### Results for crystals of space group R-3m that contain silver: transverse speed of sound, longitudinal speed of sound and elastic constant C13

We computed transverse speed of sound, longitudinal speed of sound and elastic constant C13 with EAM in LAMMPS for 8 crystals of space group R-3m that contain silver, and the table gives the results.

| crystal | transverse speed of sound (km/s) | longitudinal speed of sound (km/s) | C13 (GPa) |
|---|---|---|---|
| AlCoAg2 | 2.35 | 4.89 | 92.54 |
| Ni3Ag2 | 2.00 | 4.22 | 83.19 |
| Ag4Pt | 1.73 | 3.68 | 80.40 |
| Co3AgW2 | 2.48 | 5.04 | 161.38 |
| Ag2Au5 | 1.35 | 3.34 | 113.19 |
| Co4AgPd3 | 2.43 | 5.11 | 129.39 |
| Ag5Pt3 | 1.86 | 4.00 | 121.34 |
| CuAg | 1.90 | 4.10 | 80.75 |

As a rule, crystals with a higher longitudinal speed of sound here also have a higher transverse speed of sound, though not every pair follows it. The tendency does not hold for Co4AgPd3 and Co3AgW2. The longitudinal speed of sound is 5.11 km/s for Co4AgPd3 and 5.04 km/s for Co3AgW2, while the transverse speed of sound is 2.43 km/s and 2.48 km/s respectively, so the transverse speed of sound of Co4AgPd3 is lower.